**Density of states near the Fermi level and maximum atomic spin moment across a set of point defects in crystals that contain cobalt**

We have now calculated the density of states near the Fermi level and maximum atomic spin moment for 12 point defects in crystals that contain cobalt, using AM05 in VASP, and the results are collected in the table. For the geometry, we relied on structures relaxed earlier with PBE.

\begin{tabular}{lrrrr}
\hline
crystal & crystal structure & defect & DOS within 0.4 eV of the Fermi level (states/eV per atom) & max. spin moment of an atom (μB) \\
\hline
TiNbCo4 & F-43m & Ru-doped, cell of 24 atoms & 1.5 & 0.440 \\
CoNiGe2 & Pmc2\_1 & 25\% Fe, +2\% biaxial strain in the (100) plane & 0.5 & 0.992 \\
CoSi2 & fluorite & Mn-doped, cell of 24 atoms & 0.4 & 1.173 \\
CoNiCu2 & Cm & 25\% Pt & 1.0 & 1.688 \\
Co2NiRh & Pmm2 & 25\% Ru & 1.4 & 1.739 \\
CrCo2Si & Heusler & Sn-doped, cell of 32 atoms & 0.8 & 2.151 \\
MnFe6Co & P4/mmm & Ir-doped, cell of 32 atoms & 1.0 & 2.358 \\
Co2SiO4 & spinel & Ga-doped, cell of 28 atoms & 0.6 & 2.644 \\
Fe3CoNiPd & Amm2 & 25\% Pt & 1.0 & 2.803 \\
Fe2Co21B6 & Fm-3m & B interstitial, cell of 30 atoms & 1.0 & 2.827 \\
Fe2CoNi3Pt2 & C2/m & 25\% Zn & 1.0 & 2.914 \\
FeCo6Pt7 & P4/mmm & 14.3\% Pb & 1.3 & 3.005 \\
\hline
\end{tabular}

The maximum atomic spin moment is largest for FeCo6Pt7 with 14.3% Pb and smallest for Ru-doped TiNbCo4, with values of 3.005 μB and 0.440 μB. We see no clear relation between the maximum atomic spin moment and the density of states near the Fermi level in this table.